On the volume per atom and elastic constant C11 of crystals that contain tellurium

For 13 crystals that contain tellurium, the volume per atom and elastic constant C11 were calculated with PET-OMAD-S in UPET 0.3.1, and the results are collected in the following table.

```
crystal        structure  volume per atom (Å³)  C11 (GPa)
Mg2ZnCd2Te5          R3m                32.602      59.82
Cs2HgSnTe4         I-42m                37.731      28.78
AlAgSiTe4            I-4                29.570      46.00
MgCdTe2            P-4m2                33.775      56.33
ZnInPTe              R3m                26.651      98.98
Tl2CdTe4             I-4                35.013      35.59
Te3Se5             Pm-3m                25.027     131.23
LuTe           rock salt                27.141     147.46
Al2TeS2           I4_1md                24.916      74.25
CdTe         zinc blende                34.266      51.54
Zn6Te4SeS          P-4m2                25.467      98.52
Al2CdTe4           P-42m                31.669      48.56
Mg2GaAgTe4         I-42m                31.651      52.12
```

The values of the volume per atom extend from 24.916 Å³, obtained for Al2TeS2, up to 37.731 Å³, obtained for Cs2HgSnTe4. Crystals with a higher elastic constant C11 tend to have a smaller volume per atom. An exception is provided by MgCdTe2 and AlAgSiTe4. The elastic constant C11 is higher for MgCdTe2, at 56.33 GPa compared with 46.00 GPa, yet the volume per atom of MgCdTe2 is larger, at 33.775 Å³ compared with 29.570 Å³. When the 5 crystals that contain cadmium are taken separately, their volumes per atom average 33.465 Å³. The other crystals average 28.519 Å³.